**Computed mean nearest-neighbour distance, band gap and surface energy for films with (101) faces that contain tellurium**

For 6 films with (101) faces that contain tellurium, the table gives the mean nearest-neighbour distance, band gap and surface energy. These are calculated values, obtained with PBEsol in GPAW 26.7.0.

```
crystal	crystal structure	film	mean nearest-neighbour distance (Å)	band gap (eV)	surface energy (J/m²)
Bi2TeO2(101)	I4/mmm	3.8 Å	2.30	0.9	0.432
InTe(101)	I4/mcm	10.8 Å	2.88	0.0	0.423
InTlTe2(101)	I4/mcm	8.1 Å	2.88	0.8	0.412
NaGaTe2(101)	I4/mcm	13.0 Å	2.76	0.8	0.406
GaTlTe2(101)	I4/mcm	5.3 Å	2.79	0.7	0.190
KInTe2(101)	I4/mcm	5.5 Å	2.98	1.8	0.175
```

Knowing the band gap of a crystal here tells you little about its surface energy. The band gap is largest for KInTe2(101), with 1.8 eV, and smallest for InTe(101), with 0.0 eV.